The following table reports calculated values of the minimum direct gap and ionisation energy for 11 films with (11-20) faces, obtained at the PBEsol level in GPAW 26.7.0. The crystal structures used here had previously been relaxed with LDA.

| crystal | crystal structure | film | minimum direct gap (eV) | ionisation energy (eV) |
|---|---|---|---|---|
| Al2GaP3(11-20) | P3m1 | 3.8 Å | 2.28 | 5.794 |
| Cd2TeSe(11-20) | P3m1 | 6.6 Å | 1.76 | 5.596 |
| GaAlP2(11-20) | P3m1 | 5.7 Å | 1.39 | 5.739 |
| Na2YSbF8(11-20) | – | 8 Å, Sb at the surface | 4.75 | 6.477 |
| AlInSbP(11-20) | R3m | 4.2 Å | 1.76 | 5.261 |
| Ga2AsP(11-20) | R3m | 9.7 Å | 1.14 | 5.112 |
| CdPbTeSe(11-20) | R3m | 8.5 Å | 1.27 | 4.690 |
| GaInN2(11-20) | P3m1 | 5.0 Å | 0.63 | 5.269 |
| Na2YScF8(11-20) | – | 8 Å, Sc at the surface | 6.55 | 8.155 |
| BiSb(11-20) | R3m | 6.6 Å | 0.30 | 4.371 |
| GaInSb2(11-20) | R3m | 4.4 Å | 1.41 | 4.713 |

Taken together, the entries show the ionisation energy growing with the minimum direct gap in most cases, so that a larger minimum direct gap mostly goes with a higher ionisation energy. One departure from the trend concerns GaInSb2(11-20) and GaInN2(11-20). Although the minimum direct gap of GaInSb2(11-20) is larger, at 1.41 eV compared with 0.63 eV, its ionisation energy is lower, 4.713 eV against 5.269 eV. A further exception is found in AlInSbP(11-20) and GaAlP2(11-20): AlInSbP(11-20) has the larger minimum direct gap (1.76 eV against 1.39 eV), yet its ionisation energy of 5.261 eV is lower than the 5.739 eV of GaAlP2(11-20). Of the crystals in the table, Na2YScF8(11-20) has the highest ionisation energy, at 8.155 eV, while BiSb(11-20) has the lowest, at 4.371 eV.